We calculated the mean nearest-neighbour distance and surface energy of 11 films that contain lead using PET-OMAD-S as implemented in UPET 0.3.1, and the results are collected in the following table.

| crystal | crystal structure | film | mean nearest-neighbour distance (Å) | surface energy (J/m²) |
|---|---|---|---|---|
| RhPbBi(010) | Ima2 | 6.7 Å | 2.6970 | 0.43 |
| Sn4PbSe5(100) | I4/mmm | 4.2 Å | 2.7626 | 0.24 |
| Tl3Pb(0001) | P6_3/mmc | 8.4 Å | 3.3418 | 0.28 |
| PbTe(010) | NiAs type | 7.7 Å | 3.0706 | 0.27 |
| MoPbO4(001) | I4_1/a | 9.2 Å | 1.9022 | 0.29 |
| Pb5TeSe2S2(100) | I4mm | 8.6 Å | 2.8316 | 0.28 |
| Pb3Te2Se(10-10) | P-3m1 | 15.5 Å | 3.0071 | 0.40 |
| Ge2SnPb(11-20) | P3m1 | 4.5 Å | 2.6516 | 0.61 |
| PdPb2(101) | I4/mcm | 8.9 Å | 2.8231 | 0.55 |
| PtPb4(001) | Ccce | 13.4 Å | 2.7931 | 0.59 |
| CaCdPb(10-10) | P-62m | 6.7 Å | 3.0459 | 0.77 |

Within this table, the mean nearest-neighbour distance and the surface energy show no clear relation to each other. PbTe(010) and CaCdPb(10-10) are almost equal in mean nearest-neighbour distance, at 3.0706 Å and 3.0459 Å, but their surface energies of 0.27 J/m² and 0.77 J/m² are clearly distinct. The 3 crystals that contain selenium have a mean surface energy of 0.31 J/m², while the remaining ones average 0.47 J/m². The highest surface energy in the table is found for CaCdPb(10-10), at 0.77 J/m², and the lowest for Sn4PbSe5(100), at 0.24 J/m².